Comparing crystals that contain scandium by density, bulk modulus, formation energy and Young's modulus

In this example, UPET 0.3.1 and PET-OMAD-S were used to calculate the density, bulk modulus, formation energy and Young's modulus for 17 crystals that contain scandium, and the results are collected in the table below.

```
crystal	structure	density (g/cm³)	bulk modulus (GPa)	formation energy (eV/atom)	Young's modulus (GPa)
ScTaCd2As2	F222	9.0	108	-0.1412	99
Sc7InN8	Cmmm	5.0	197	-1.8040	345
Sc2Ta2Al3GaSi4	C2	6.2	122	-0.3568	100
Sc2ZnCd	Heusler	5.7	72	-0.3434	87
Sc3Ga2N5	C2/m	5.4	210	-1.2933	325
Li2ScAg2	C2/m	5.4	54	-0.1407	56
YSc2InN4	Cccm	5.9	181	-1.4223	291
Sc3Ta3AlGaN2	Amm2	8.7	139	-0.9136	185
YSc6GaN8	C2	4.9	193	-1.7750	327
Y2Sc3GaN6	R3	4.6	147	-1.5616	156
Y3ScSb4	Pm-3m	6.0	61	-1.1335	87
ScSbS2	C2/c	4.2	61	-1.2015	40
Sc2Ta2GaAs	F222	9.4	128	-0.5660	201
ScAl6GaN8	Pm	3.7	187	-1.3823	250
ScPt3	Cu3Au type	17.0	201	-1.0544	248
Sc2Al3GaN6	C2/m	4.7	218	-1.3620	372
ScNbGe4	F222	7.1	114	-0.4826	187
```

A quick scan shows that the formation energy ranges from -1.8040 eV/atom for Sc7InN8 up to -0.1407 eV/atom for Li2ScAg2. Next, compare Young's modulus and formation energy. In this table, a higher Young's modulus usually goes along with a lower formation energy. Exceptions do occur, such as Sc2Ta2Al3GaSi4 compared with ScSbS2. With 100 GPa against 40 GPa, Sc2Ta2Al3GaSi4 has the higher Young's modulus, but its formation energy (-0.3568 eV/atom) is higher than that of ScSbS2 (-1.2015 eV/atom). On average, the formation energy is -1.4393 eV/atom for the 8 crystals that contain nitrogen and -0.6022 eV/atom for the remaining ones.